## Computed shear modulus, minimum optical phonon frequency and effective electron mass for a set of crystals that contain aluminium

For 9 crystals that contain aluminium, the shear modulus, minimum optical phonon frequency and effective electron mass were calculated with PBE. The program used was Quantum ESPRESSO. The table below shows the results.

| crystal | structure | shear modulus (GPa) | min. optical phonon at Γ (cm⁻¹) | electron mass (mₑ) |
|---|---|---|---|---|
| AlGa2AsP2 | P3m1 | 46.35 | 64.96 | 0.1 |
| AlN | wurtzite | 121.78 | 235.85 | 0.3 |
| Al4As3P | P-43m | 41.65 | 99.85 | 0.3 |
| Sc3Al2N5 | Immm | 153.25 | 89.24 | 0.3 |
| Al3BAs2P2 | Pmm2 | 50.72 | 83.87 | 0.4 |
| GaAl3N4 | P-43m | 114.90 | 241.90 | 0.4 |
| YAlO3 | P3m1 | 41.67 | 127.61 | 0.4 |
| YAlO3 | cubic perovskite | 136.43 | -100.78 | 0.5 |
| Al2B3PN4 | Imm2 | 171.39 | 207.12 | 0.5 |

There is no clear trend linking the minimum optical phonon frequency to the shear modulus in this set of crystals. Of all crystals in the table, GaAl3N4 has the highest minimum optical phonon frequency and YAlO3 (cubic perovskite) the lowest. Negative values in the phonon table are the usual way of writing imaginary frequencies. Their presence means the structure, as given, is not a stable one.